Table below has 15 crystals of space group P6_3/mmc. Columns: density of states near the Fermi level and volume per atom. All values calculated with PBE in VASP 6.6.1.

```
crystal  DOS within 0.2 eV of the Fermi level (states/eV per atom)  volume per atom (Å³)
Ru2B3                                                          0.2                  9.45
RuMoN2                                                         0.8                 10.04
TiC                                                            0.1                 12.14
Fe3Sn                                                          0.6                 13.93
Ti2CdC                                                         0.6                 15.16
InCu2                                                          0.2                 15.55
Cu3Pt2                                                         1.0                 16.26
TiCuSb                                                         1.2                 17.09
Ti2Ag                                                          1.3                 17.60
HgBiO2                                                         0.6                 20.25
BeInAs                                                         0.2                 21.03
LiHg3                                                          0.3                 22.53
PdSb                                                           0.7                 25.26
SrIn2                                                          0.2                 30.57
CsTiBr3                                                        0.8                 33.20
```

The volume per atom of CsTiBr3 is the largest here, 33.20 Å³. That of Ru2B3 is the smallest, 9.45 Å³. In this table, density of states near the Fermi level does not track volume per atom in any visible way.